### Lattice parameter a and band gap for a set of crystals of space group P-42m that contain sulfur

This table gives the lattice parameter a and band gap for 8 crystals of space group P-42m that contain sulfur. The values come from calculations with r2SCAN, done in the unnamed code.

| crystal | a (Å) | band gap (eV) |
|---|---|---|
| LiTaCu2S4 | 5.494 | 2.07 |
| Al2HgS4 | 5.218 | 1.95 |
| Sc2HgS4 | 5.735 | 1.80 |
| Ga2HgS4 | 5.228 | 1.68 |
| In2HgS4 | 5.600 | 1.48 |
| LiCuS | 5.534 | 1.10 |
| Cu2ZnSnS4 | 5.405 | 0.19 |
| FeCu3Se2S2 | 5.416 | 0.00 |

Knowing the band gap of a crystal here says little about its lattice parameter a. Along Al2HgS4 5.218 Å, Ga2HgS4 5.228 Å, In2HgS4 5.600 Å, one element is replaced by the next one down its group. Each step raises the lattice parameter a. Of all crystals in the table, Sc2HgS4 has the largest lattice parameter a, at 5.735 Å. The smallest lattice parameter a belongs to Al2HgS4, at 5.218 Å.